For 13 crystals of space group P3m1 that contain chlorine, the densities given below were obtained from rev-vdW-DF2 calculations performed in VASP 6.6.1. Unlike the other quantities, the mean atomic mass is obtained from the formula rather than from the calculations.

| crystal | mean atomic mass (u) | density (g/cm³) |
|---|---|---|
| Ga2PCl | 51 | 3.2 |
| TlAuAsCl | 128 | 6.8 |
| Sb4NCl | 89 | 6.1 |
| AuBNCl | 64 | 7.3 |
| CdPbSbCl | 119 | 6.4 |
| GaInBiCl | 107 | 5.9 |
| CrAsCl | 54 | 4.5 |
| ScAuAsCl | 88 | 5.9 |
| CdSiPCl | 52 | 3.6 |
| CrSbCl | 70 | 5.0 |
| VBiCl | 98 | 7.3 |
| Bi2PCl | 121 | 7.2 |
| Sb2PCl | 77 | 4.9 |

Separating the 3 crystals that contain bismuth from the others gives mean density values of 6.8 g/cm³ and 5.4 g/cm³, respectively. Crystals with a higher mean atomic mass tend to have a higher density. GaInBiCl and AuBNCl run counter to this trend. The mean atomic mass is 107 u for GaInBiCl and 64 u for AuBNCl, whereas the density is 5.9 g/cm³ and 7.3 g/cm³, so that the density of GaInBiCl is lower despite its higher mean atomic mass. Although its atoms are heavier, GaInBiCl is the less dense of the two, because they take up more room, 30.0 Å³ per atom against 14.7 Å³ for AuBNCl. As density is the mean atomic mass divided by the volume per atom, this accounts fully for the difference. Not all of these crystals are necessarily accessible. Calculations of this kind do not decide the question, and some crystals exist only on paper.